### Computed net spin moments per atom of selected crystals that contain titanium

Calculations with PBEsol in SIESTA provided the net spin moments per atom of the 15 crystals that contain titanium in the table. All crystal structures were relaxed beforehand with PBE. The mean atomic mass is not a calculated result but follows directly from the chemical formula.

| crystal | structure | net moment per atom (μB) | mean atomic mass (u) |
|---|---|---|---|
| TiMn2B6 | R-3m | 0.43 | 24.73 |
| TiV3O8 | Immm | 0.25 | 27.39 |
| Ti3NbO8 | C222 | 0.00 | 30.37 |
| CaTi4Cu3O12 | Im-3 | 0.15 | 30.71 |
| LuTiB2O6 | R-3 | 0.10 | 34.05 |
| Ti2TaVO8 | P1 | 0.17 | 37.97 |
| Ti6Al7Co3 | Pmm2 | 0.00 | 40.80 |
| LaYTi2O6 | Pm | 0.20 | 41.95 |
| BaSrTiRuO6 | F-43m | 0.20 | 46.99 |
| Ca3TiAs2C | P-6m2 | 0.17 | 47.14 |
| Ba2TiMnO6 | P4/mmm | 0.30 | 47.35 |
| HfTi2WO8 | P-4m2 | 0.09 | 48.84 |
| TiCo3 | I4/mmm | 0.77 | 56.17 |
| ZrTiCu2 | P4/mmm | 0.01 | 66.55 |
| TiMnSbAs | P3m1 | 0.85 | 74.87 |

A mean net spin moment per atom of 0.53 μB is found for the 3 crystals that contain manganese, and one of 0.18 μB for the rest. No clear relation between the mean atomic mass and the net spin moment per atom is apparent in this table.